### Degree of spin polarisation near the Fermi level and volume per atom of crystals of four elements

The table lists the degree of spin polarisation near the Fermi level and volume per atom of 19 crystals of four elements, calculated with WC in SIESTA.

| crystal | structure | degree of spin polarisation (%) | volume per atom (Å³) |
|---|---|---|---|
| Li2CrCoP2 | P-4m2 | 19.7 | 13.6 |
| Mn2Co2Ni3Pd | Pmm2 | 12.2 | 11.4 |
| Sr2HfRuO6 | I4/m | 93.7 | 12.7 |
| Mn2Cd2Te3Se | P3m1 | 6.5 | 24.5 |
| Mn4Sn2CN | P-3m1 | 47.4 | 12.5 |
| BaCrTeS | Pmm2 | 100.0 | 27.8 |
| TiCrPb2O6 | P4/mmm | 100.0 | 11.7 |
| Fe2Co2Ni3Pd | Pmm2 | 59.0 | 11.3 |
| Li2HfCoP2 | P-4m2 | 30.8 | 15.8 |
| Ca2AgOsO6 | Fm-3m | 56.0 | 13.4 |
| MnFeCo3Pd3 | R-3m | 59.0 | 12.7 |
| In2Co2NiAu | P3m1 | 45.4 | 14.6 |
| MnFeCoNi | Pmmm | 35.8 | 10.5 |
| Co2Ni3PdRu2 | Pmm2 | 9.6 | 11.8 |
| La2MnCoO6 | R-3 | 89.1 | 11.4 |
| Rb2KVF6 | Fm-3m | 100.0 | 17.3 |
| Ca2LiRuO6 | I4/m | 39.8 | 10.9 |
| Cr4Sn2CN | P-3m1 | 10.7 | 12.7 |
| Li2CoGeO4 | P2/m | 99.3 | 8.9 |

No clear connection between the degree of spin polarisation near the Fermi level and the volume per atom appears in these data. BaCrTeS and Li2CoGeO4 show that a similar degree of spin polarisation near the Fermi level need not mean a similar volume per atom. The degrees of spin polarisation near the Fermi level are 100.0 % and 99.3 %, the volumes per atom 27.8 Å³ and 8.9 Å³.